For 11 crystals that contain nitrogen, the table gives minimum direct gaps. Everything in it was computed with vdW-DF-C09 in SIESTA. Before these calculations, the structures had been relaxed with PBEsol, which is another method. The mean atomic mass is taken from the formula, not from any of the calculations.

| crystal | structure | mean atomic mass (u) | minimum direct gap (eV) |
|---|---|---|---|
| GaAlN2 | P-4m2 | 31.2 | 2.950 |
| Y2ScAlGaN5 | Cm | 39.0 | 1.376 |
| Sc3InN4 | I4/mmm | 38.2 | 0.619 |
| GaAlN2 | I-42d | 31.2 | 2.988 |
| Ba3GaN3 | P6_3/m | 74.8 | 0.496 |
| AlGaB2N4 | R3m | 21.8 | 3.775 |
| ScAlN2 | P-4m2 | 25.0 | 2.844 |
| GaIn2N3 | Cmcm | 56.9 | 0.181 |
| Li3AgH8N4 | I-4 | 12.0 | 2.163 |
| Sc4AlN5 | I4/m | 27.7 | 1.092 |
| KCSN | Pbcm | 24.3 | 4.056 |

The minimum direct gap ranges from 0.181 eV for GaIn2N3 up to 4.056 eV for KCSN. There is a general tendency for the mean atomic mass to be lower where the minimum direct gap is larger, with some exceptions. One exception is GaAlN2 (I-42d) compared with Li3AgH8N4: the minimum direct gap of GaAlN2 (I-42d) is larger (2.988 eV against 2.163 eV), but its mean atomic mass is higher, at 31.2 u against 12.0 u.